## Density and volume per atom for a set of crystals that contain tin

The table below lists the calculated density and volume per atom of 15 crystals that contain tin, obtained with r2SCAN+SOC in VASP 6.6.1. Only the mean atomic mass was obtained without calculation, simply from the formula.

| crystal | mean atomic mass (u) | density (g/cm³) | volume per atom (Å³) |
|---|---|---|---|
| SnPbTe2 (P4/mmm) | 145.3 | 7.18 | 33.6 |
| SnTe (rock salt) | 123.2 | 6.33 | 32.3 |
| GeSn (zinc blende) | 95.7 | 5.52 | 28.8 |
| SiGeSn2 (P-4m2) | 84.5 | 5.01 | 28.0 |
| Sn3PbSe4 (Pm-3m) | 109.9 | 6.62 | 27.6 |
| SiSn (wurtzite) | 73.4 | 4.46 | 27.3 |
| SnSe (rock salt) | 98.8 | 6.07 | 27.0 |
| Sn2SeS (Pmm2) | 87.1 | 5.50 | 26.3 |
| Si5GeSn4 (Cm) | 68.8 | 4.44 | 25.7 |
| SnS (rock salt) | 75.4 | 5.14 | 24.4 |
| Si10GeSn8C (P1) | 65.8 | 4.51 | 24.2 |
| MgSn (R-3m) | 71.5 | 4.96 | 23.9 |
| Ni3Sn4 (C2/m) | 93.0 | 8.73 | 17.7 |
| SnC (zinc blende) | 65.4 | 6.70 | 16.2 |
| SiSnC2 (P-4m2) | 42.7 | 5.46 | 13.0 |

The volume per atom ranges from 13.0 Å³ for SiSnC2 up to 33.6 Å³ for SnPbTe2. If the rows are compared pairwise, the one with the higher mean atomic mass usually also has the larger volume per atom. Against the tendency, Ni3Sn4 combines a higher mean atomic mass than SiSn (93.0 u against 73.4 u) with a volume per atom that is smaller (17.7 Å³ against 27.3 Å³). Averaged over the 3 crystals that contain carbon, the volume per atom comes to 17.8 Å³, compared with 26.9 Å³ for the rest.